# Calculated net spin moment per atom, formation energy and volume per atom for crystals of space group C2/m

For 11 crystals of space group C2/m, the net spin moment per atom, formation energy and volume per atom were calculated with PBE+U using VASP, and the table gives the results.

\begin{tabular}{lrrr}
\hline
crystal & net moment per atom (μB) & formation energy (eV/atom) & volume per atom (Å³) \\
\hline
Ba2Mg2FeF10 & 0.267 & -3.74 & 14.09 \\
K2VF5 & 0.000 & -3.21 & 16.11 \\
KLaNiO3 & 0.000 & -2.27 & 15.87 \\
Mg3VNi3O8 & 0.467 & -2.21 & 10.09 \\
NaMn4O8 & 1.000 & -1.92 & 13.38 \\
Cr4InTlO9 & 0.733 & -1.85 & 12.01 \\
Rb2Co2Sb2O7 & 0.000 & -1.66 & 20.03 \\
Na3CoNi4O8 & 0.125 & -1.37 & 9.86 \\
Fe3Ag2Pb2O6 & 0.000 & -0.93 & 16.89 \\
FeNi4Ag3O8 & 0.130 & -0.90 & 10.90 \\
GdIn6Ag6 & 0.000 & -0.17 & 21.57 \\
\hline
\end{tabular}

Where the volume per atom is larger, the net spin moment per atom is usually smaller. The tendency fails for NaMn4O8 and Na3CoNi4O8. Although NaMn4O8 has the larger volume per atom, 13.38 Å³ against 9.86 Å³, its net spin moment per atom of 1.000 μB is larger than the 0.125 μB of Na3CoNi4O8.